The table lists Poisson's ratio, formation energy and bulk modulus for 15 crystals of space group Pmc2_1 that contain oxygen. All values were calculated with MACE-MPA-0 in MACE 0.3.16.

```
crystal,Poisson's ratio,formation energy (eV/atom),bulk modulus (GPa)
InAgSnO4,0.41,-1.279,97.73
Zn2AgBiO4,0.40,-0.965,70.17
MgZnSnO4,0.34,-2.011,135.26
CdCuGeO4,0.34,-1.239,105.56
AlCdNO,0.33,-1.356,124.90
SrSc2NbO6,0.33,-3.146,150.87
ZrNbO4,0.32,-2.992,141.26
BaSc2ZrO6,0.31,-3.387,148.87
YNbO4,0.31,-3.108,120.00
SrSc2ZrO6,0.31,-3.451,156.40
ZrGeO4,0.30,-2.511,111.84
SrSc2HfO6,0.30,-3.494,156.48
LuNbO4,0.30,-3.192,135.87
ScNbO4,0.29,-3.110,146.43
TiSiO4,0.00,-3.051,13.32
```

- The table shows a tendency: a higher formation energy goes mostly with a lower bulk modulus.
- Against the trend, AlCdNO has a higher formation energy than TiSiO4, −1.356 eV/atom against −3.051 eV/atom, and a bulk modulus that is higher, 124.90 GPa against 13.32 GPa.
- Likewise, MgZnSnO4 does not follow the rule when set against YNbO4. Its formation energy is higher (−2.011 eV/atom against −3.108 eV/atom), but its bulk modulus is higher (135.26 GPa against 120.00 GPa).